Crystals of three elements: elastic constant C33, bulk modulus and mean nearest-neighbour distance

This brief covers 7 crystals of three elements. Their elastic constant C33, bulk modulus and mean nearest-neighbour distance were calculated with MACE-MPA-0, run in MACE.

| crystal | structure | C33 (GPa) | bulk modulus (GPa) | mean nearest-neighbour distance (Å) |
|---|---|---|---|---|
| TaNb2C3 | P-3m1 | 554 | 348.69 | 2.2364 |
| Zr4HfO10 | R-3m | 291 | 233.89 | 2.2163 |
| TaAl3Ru2 | P4mm | 257 | 192.38 | 2.5949 |
| Lu2SeO2 | P-3m1 | 193 | 115.00 | 2.3566 |
| Zr5Bi3Sb | P6_3/mcm | 161 | 99.09 | 2.9654 |
| Er2ZnSi | P4/mmm | 139 | 76.68 | 3.0268 |
| LaInPd | P-62m | 80 | 64.84 | 2.9827 |

TaNb2C3 has the highest elastic constant C33 (554 GPa), while LaInPd has the lowest elastic constant C33 (80 GPa). Sorted by elastic constant C33, the crystals fall in exactly the same order as sorted by bulk modulus, without exception.